The table below lists the lattice parameter c, volume per atom and formation energy of 9 crystals of the CdI2 type, all calculated with r2SCAN+D3(BJ) in VASP.

```
crystal	c (Å)	volume per atom (Å³)	formation energy (eV/atom)
SnS2	5.9485	22.9	-0.581
NbS2	5.8638	19.2	-1.244
PdO2	4.1641	11.2	-0.477
PtP2	4.5239	14.5	-0.226
TaSe2	6.2847	22.0	-0.905
NiO2	4.3505	9.7	-0.888
PtO2	4.0633	11.5	-0.577
SnTe2	5.8038	30.7	-0.138
MgSe2	4.6474	22.1	-0.517
```

On the whole, crystals with a larger volume per atom also tend to have a larger lattice parameter c, although the trend is not without exceptions. A counterexample is SnTe2, whose volume per atom (30.7 Å³) is larger than that of TaSe2 (22.0 Å³) but whose lattice parameter c (5.8038 Å) is smaller than the value for TaSe2 (6.2847 Å). For the 3 crystals that contain oxygen, the mean volume per atom comes to 10.8 Å³, and for the rest it comes to 21.9 Å³. Going down the group in the series NiO2 9.7 Å³, PdO2 11.2 Å³, PtO2 11.5 Å³, the volume per atom rises at every step.